For 6 crystals of two elements, we worked out the density and volume per atom. The method was PBE+D2, and the program was JDFTx. The table shows the values. The mean atomic mass is not a calculated result. It follows from the formula.

```
crystal            density (g/cm³)  volume per atom (Å³)  mean atomic mass (u)
MgB2 (P6/mmm)                 2.71                  9.37                    15
HgS (rock salt)               9.60                 20.13                   116
RbBr (rock salt)              3.30                 41.57                    83
HgS (zinc blende)             7.74                 24.97                   116
ZrC (rock salt)               6.62                 12.94                    52
InP (wurtzite)                4.86                 24.90                    73
```

The volume per atom is largest for RbBr, at 41.57 Å³. It is smallest for MgB2, at 9.37 Å³. Crystals with a higher mean atomic mass mostly have a larger volume per atom as well. This is a trend, not a strict rule. HgS (rock salt) does not fit the trend when compared with RbBr. It has the higher mean atomic mass of the two (116 u and 83 u). However, its volume per atom is smaller (20.13 Å³ and 41.57 Å³).